Computed maximum atomic spin moment, formation energy and volume per atom for a set of crystals of space group Cmmm

The table below lists the maximum atomic spin moment, formation energy and volume per atom of 17 crystals of space group Cmmm, calculated with PBEsol in the unnamed plane-wave code.

<table>
<tr><th>crystal</th><th>max. spin moment of an atom (μB)</th><th>formation energy (eV/atom)</th><th>volume per atom (Å³)</th></tr>
<tr><td>HfTi2NbO8</td><td>0.2</td><td>-3.065</td><td>11.230</td></tr>
<tr><td>VPO4</td><td>1.1</td><td>-2.104</td><td>8.586</td></tr>
<tr><td>CrIn2TeO8</td><td>1.7</td><td>-1.467</td><td>11.746</td></tr>
<tr><td>Fe4WTeO12</td><td>1.0</td><td>-1.436</td><td>9.635</td></tr>
<tr><td>VNF</td><td>1.0</td><td>-1.429</td><td>10.447</td></tr>
<tr><td>BaNi3O4</td><td>0.7</td><td>-1.237</td><td>14.292</td></tr>
<tr><td>Al5Co2Pt3</td><td>0.6</td><td>-0.776</td><td>13.208</td></tr>
<tr><td>Y2AlGaCo8</td><td>1.2</td><td>-0.244</td><td>13.684</td></tr>
<tr><td>VBiSe4</td><td>1.0</td><td>-0.210</td><td>25.779</td></tr>
<tr><td>VFeNi6</td><td>3.0</td><td>-0.155</td><td>10.707</td></tr>
<tr><td>FeCoPt2</td><td>3.0</td><td>-0.134</td><td>13.212</td></tr>
<tr><td>GdCo3Ni2</td><td>6.8</td><td>-0.132</td><td>13.219</td></tr>
<tr><td>FeNi6Pt</td><td>2.8</td><td>-0.062</td><td>11.161</td></tr>
<tr><td>Fe7Co</td><td>2.4</td><td>-0.003</td><td>10.942</td></tr>
<tr><td>SrEu</td><td>7.1</td><td>0.031</td><td>44.950</td></tr>
<tr><td>Mn3Co2NiPb6</td><td>2.4</td><td>0.283</td><td>18.752</td></tr>
<tr><td>MnCd2Re5Ge4</td><td>2.8</td><td>0.336</td><td>17.439</td></tr>
</table>

With a maximum atomic spin moment of 7.1 μB, SrEu stands at the top of the set. HfTi2NbO8 stands at the bottom, with 0.2 μB. In the majority of cases, the crystals of higher formation energy are also those of larger maximum atomic spin moment. One departure from the trend concerns Al5Co2Pt3 and VPO4. With -0.776 eV/atom against -2.104 eV/atom, Al5Co2Pt3 has the higher formation energy, but its maximum atomic spin moment (0.6 μB) is smaller than that of VPO4 (1.1 μB).